# Calculated values of minimum direct gaps across crystals that contain magnesium

Using GPAW at the LDA level, we calculated the minimum direct gaps of 10 crystals that contain magnesium. The results are tabulated below. All structures were first relaxed with PBE and then used unchanged in the calculations. The calculations do not produce the mean atomic mass, which is determined by the formula of each crystal.

```
crystal	structure	minimum direct gap (eV)	mean atomic mass (u)
MgPbTeSe	P3m1	1.756	110
Mg3HgS4	P3m1	1.043	50
Mg2ZnTe2S	P3m1	0.373	67
MgZn5O6	P31m	1.058	37
MgTi2GeO6	R3	2.068	29
MgCd2HgTe4	Cm	0.405	120
Mg6TeSe4S	P3m1	1.294	52
SrMgI4	R-3m	2.038	103
MgCdTe2	I-42d	1.181	98
Mg3Zn5O8	Amm2	1.611	33
```

The largest minimum direct gap in the table belongs to MgTi2GeO6, at 2.068 eV, and the smallest to Mg2ZnTe2S, at 0.373 eV. Within this set, knowing the minimum direct gap of a crystal says little about its mean atomic mass. Although the minimum direct gap of MgTi2GeO6 (2.068 eV) is close to that of SrMgI4 (2.038 eV), their mean atomic mass differs markedly: 29 u against 103 u.

These results say nothing about whether every crystal listed can actually be made. Some are known only as calculated structures.